Using SevenNet with SevenNet-l3i5+D3(BJ), I calculated the maximum shift of a host atom, outward shift of the neighbours and defect formation energy of 10 point defects in crystals that contain barium, and these are the values.

\begin{tabular}{lrrrrr}
\hline
crystal & crystal structure & defect & max. shift of a host atom (Å) & mean outward shift of neighbours (Å) & defect formation energy (eV) \\
\hline
BaSrF4 & R-3m & Sr-on-Ba antisite, cell of 24 atoms & 0.10 & -0.093 & -0.1 \\
BaSrPI & R3m & Sr-on-Ba antisite, cell of 28 atoms & 0.13 & -0.044 & 0.1 \\
BaIF & P4/nmm & I vacancy, cell of 23 atoms & 0.11 & -0.021 & 2.4 \\
BaClF & P4/nmm & Cl vacancy, cell of 23 atoms & 0.06 & -0.009 & 3.6 \\
BaPt2S3 & P4\_12\_12 & Ba vacancy, cell of 23 atoms & 0.32 & -0.008 & 5.7 \\
Ba2HfTiO6 & Pmm2 & O vacancy (site 2 of 5), cell of 39 atoms & 0.26 & 0.146 & 5.8 \\
BaZrO3 & cubic perovskite & O vacancy, cell of 39 atoms & 0.08 & 0.049 & 6.4 \\
Ba2TaAlO6 & P4/mmm & Ba vacancy, cell of 39 atoms & 0.10 & 0.029 & 8.1 \\
BaF2 & fluorite & Ba vacancy, cell of 23 atoms & 0.28 & 0.279 & 12.5 \\
BaSrTi2O6 & Imm2 & Ti vacancy, cell of 29 atoms & 0.22 & 0.144 & 14.3 \\
\hline
\end{tabular}

In general, where the outward shift of the neighbours is larger, the defect formation energy tends to be higher too. This does not hold for the O vacancy in Ba2HfTiO6 and the Ba vacancy in Ba2TaAlO6. With 0.146 Å against 0.029 Å, the O vacancy in Ba2HfTiO6 has the larger outward shift of the neighbours, yet its defect formation energy is lower: 5.8 eV against 8.1 eV.